## Crystals of two elements: maximum zone-centre phonon frequency without LO shift, mean nearest-neighbour distance, minimum direct gap and minimum optical phonon frequency

This entry collects calculated values of the maximum zone-centre phonon frequency without LO shift, mean nearest-neighbour distance, minimum direct gap and minimum optical phonon frequency for 12 crystals of two elements. All calculations were carried out in the unnamed code at the PBE+D3(BJ)-ATM level.

<table>
<tr><th>crystal</th><th>structure</th><th>max. phonon at Γ, no LO shift (cm⁻¹)</th><th>mean nearest-neighbour distance (Å)</th><th>minimum direct gap (eV)</th><th>min. optical phonon at Γ (cm⁻¹)</th></tr>
<tr><td>BN</td><td>wurtzite</td><td>1119</td><td>1.5607</td><td>8.298</td><td>473</td></tr>
<tr><td>SiO2</td><td>P3_121</td><td>1121</td><td>1.6236</td><td>6.096</td><td>126</td></tr>
<tr><td>AlN</td><td>wurtzite</td><td>720</td><td>1.8907</td><td>4.190</td><td>237</td></tr>
<tr><td>GeO2</td><td>rutile</td><td>805</td><td>1.8948</td><td>1.384</td><td>146</td></tr>
<tr><td>AlN</td><td>P6_3/mmc</td><td>694</td><td>1.9025</td><td>3.425</td><td>246</td></tr>
<tr><td>GaN</td><td>P6_3/mmc</td><td>647</td><td>1.9159</td><td>1.339</td><td>−355</td></tr>
<tr><td>TiO2</td><td>P4_2/mnm</td><td>790</td><td>1.9522</td><td>1.866</td><td>−46</td></tr>
<tr><td>GaN</td><td>wurtzite</td><td>672</td><td>1.9559</td><td>1.829</td><td>136</td></tr>
<tr><td>As2O3</td><td>P-3m1</td><td>475</td><td>2.1380</td><td>1.690</td><td>−230</td></tr>
<tr><td>Y2O3</td><td>P-3m1</td><td>495</td><td>2.2691</td><td>4.546</td><td>137</td></tr>
<tr><td>Sb2O3</td><td>P-3m1</td><td>435</td><td>2.2732</td><td>0.790</td><td>−150</td></tr>
<tr><td>La2O3</td><td>P-3m1</td><td>434</td><td>2.4319</td><td>3.966</td><td>101</td></tr>
</table>

- The largest mean nearest-neighbour distance in the table belongs to La2O3 (2.4319 Å), the smallest to BN (1.5607 Å).
- For most pairs of crystals in the table, the one with the higher maximum zone-centre phonon frequency without LO shift has the smaller mean nearest-neighbour distance.
- One departure from this pattern concerns TiO2 and AlN (P6_3/mmc). The maximum zone-centre phonon frequency without LO shift of TiO2 is higher (790 cm⁻¹ against 694 cm⁻¹), while its mean nearest-neighbour distance is larger (1.9522 Å against 1.9025 Å).
- Going down the group in the series BN 1.5607 Å, AlN (wurtzite) 1.8907 Å, GaN (wurtzite) 1.9559 Å, the mean nearest-neighbour distance rises at each step.

An imaginary phonon frequency is shown in the table as a negative value. Such a frequency indicates that the structure does not represent a stable form.